### Birefringence, band gap and refractive index calculated for crystals that contain chlorine

Calculated values of the birefringence, band gap and refractive index for 8 crystals that contain chlorine are summarized below. The calculations used PBE as implemented in VASP 6.6.1.

| crystal | structure | birefringence, extraordinary less ordinary index | band gap (eV) | long-wavelength refractive index |
|---|---|---|---|---|
| TlCl | CsCl type | 0.000 | 2.2 | 2.250 |
| CsNaICl | R3m | 0.010 | 3.5 | 1.675 |
| LaCl3 | P6_3/m | 0.092 | 3.8 | 1.933 |
| BaBrCl | P4/nmm | 0.024 | 4.4 | 1.839 |
| CsRbClF | P4mm | -0.005 | 4.8 | 1.476 |
| Cs2Ca2BrCl5 | I4/mmm | 0.007 | 5.0 | 1.658 |
| SrCl2 | fluorite | 0.000 | 5.2 | 1.697 |
| CsClO4 | F-43m | 0.000 | 5.3 | 1.446 |

Crystals with a higher refractive index tend to have a smaller band gap, although the trend is not strict. BaBrCl runs against this trend. Its refractive index is higher than that of CsNaICl (1.839 against 1.675), yet its band gap is larger (4.4 eV against 3.5 eV).

The calculations say nothing about whether all of these crystals can be made, and several of them exist so far only on paper.